Crystals of space group P4/mmm that contain oxygen compared by volume per atom, formation energy, minimum direct gap and effective electron mass

Values for volume per atom, formation energy, minimum direct gap and effective electron mass of 10 crystals of space group P4/mmm that contain oxygen come from SCAN calculations run in VASP 6.6.1.

| crystal | volume per atom (Å³) | formation energy (eV/atom) | minimum direct gap (eV) | electron mass (mₑ) |
|---|---|---|---|---|
| CaZr2PbO6 | 14.1 | -3.096 | 3.188 | 0.7 |
| CaTiAl2O6 | 9.5 | -2.978 | 1.003 | 1.0 |
| SrZrAl2O6 | 10.0 | -3.332 | 2.738 | 0.6 |
| Ba2ZrHfO6 | 14.6 | -3.729 | 4.047 | 0.5 |
| BaZrAl2O6 | 10.4 | -3.264 | 2.544 | 0.6 |
| BaCaZr2O6 | 14.3 | -3.592 | 4.112 | 0.5 |
| KLaSn2O6 | 13.3 | -2.443 | 2.786 | 0.2 |
| BaTiAl2O6 | 10.2 | -2.909 | 1.026 | 1.0 |
| SrTiAl2O6 | 9.8 | -2.981 | 0.987 | 1.0 |
| SrCaZr2O6 | 14.1 | -3.562 | 4.215 | 0.5 |

A higher formation energy usually goes with a smaller minimum direct gap. Compare KLaSn2O6 and SrTiAl2O6: the formation energy of KLaSn2O6 is higher (-2.443 eV/atom against -2.981 eV/atom), while its minimum direct gap is larger (2.786 eV against 0.987 eV). The 6 crystals that contain zirconium have a mean formation energy of -3.429 eV/atom, the others -2.828 eV/atom.